**Crystals that contain zirconium: band gap and mean nearest-neighbour distance**

For 7 crystals that contain zirconium, the band gap and mean nearest-neighbour distance were calculated with PBEsol using the unnamed plane-wave code, and the results are given below.

```json
[
  {"crystal": "ZrSeO", "structure": "half-Heusler", "band gap (eV)": 0.88, "mean nearest-neighbour distance (Å)": 2.565},
  {"crystal": "Zr2HfAlN", "structure": "Cmcm", "band gap (eV)": 0.00, "mean nearest-neighbour distance (Å)": 2.367},
  {"crystal": "Zr2HfTiO8", "structure": "I-4", "band gap (eV)": 3.42, "mean nearest-neighbour distance (Å)": 1.974},
  {"crystal": "ZrNbW2Si4", "structure": "Pm", "band gap (eV)": 0.00, "mean nearest-neighbour distance (Å)": 2.542},
  {"crystal": "Zr3TiO8", "structure": "Pmmm", "band gap (eV)": 1.76, "mean nearest-neighbour distance (Å)": 2.131},
  {"crystal": "ZrHfCo4Si4", "structure": "Cmmm", "band gap (eV)": 0.00, "mean nearest-neighbour distance (Å)": 2.346},
  {"crystal": "BaZrO3", "structure": "P6_3/mmc", "band gap (eV)": 3.14, "mean nearest-neighbour distance (Å)": 2.220}
]
```

The average band gap differs between the 4 crystals that contain oxygen (2.30 eV) and the rest of the table (0.00 eV). A tendency is seen for the band gap to be smaller where the mean nearest-neighbour distance is larger. An exception to this tendency is ZrSeO: its mean nearest-neighbour distance is larger than that of Zr2HfAlN (2.565 Å against 2.367 Å), yet its band gap is larger (0.88 eV against 0.00 eV).